# Extinction coefficient at 589 nm and band gap of crystals of space group Cm

I ran PBEsol calculations in GPAW for 8 crystals of space group Cm. The table gives their extinction coefficient at 589 nm and band gap.

<table>
<tr><th>crystal</th><th>extinction coefficient at 589 nm</th><th>band gap (eV)</th></tr>
<tr><td>Cu2GeS3</td><td>1.02</td><td>0.00</td></tr>
<tr><td>Cu2HgGeTe3S</td><td>1.26</td><td>0.00</td></tr>
<tr><td>Ge8TeSe2S5</td><td>4.26</td><td>0.23</td></tr>
<tr><td>BaSrSb2O6</td><td>1.83</td><td>0.81</td></tr>
<tr><td>BaSrAs2O6</td><td>0.75</td><td>0.89</td></tr>
<tr><td>BaSrP2O6</td><td>1.25</td><td>1.13</td></tr>
<tr><td>Al2AsN</td><td>0.16</td><td>1.29</td></tr>
<tr><td>CaNbVO6</td><td>0.00</td><td>2.57</td></tr>
</table>

- Crystals with a higher extinction coefficient at 589 nm mostly have a smaller band gap. It is a tendency, not a strict rule.
- BaSrSb2O6 and Cu2GeS3 go against this. BaSrSb2O6 has the higher extinction coefficient at 589 nm, 1.83 against 1.02. Yet its band gap is larger, 0.81 eV against 0.00 eV.
- Ge8TeSe2S5 comes out with the highest extinction coefficient at 589 nm, 4.26. At the other end is CaNbVO6, with 0.00.

With PBEsol, calculated band gaps usually come out smaller than measured ones. Keep in mind that these calculations say nothing about whether each crystal can actually be made. A few are known only on paper.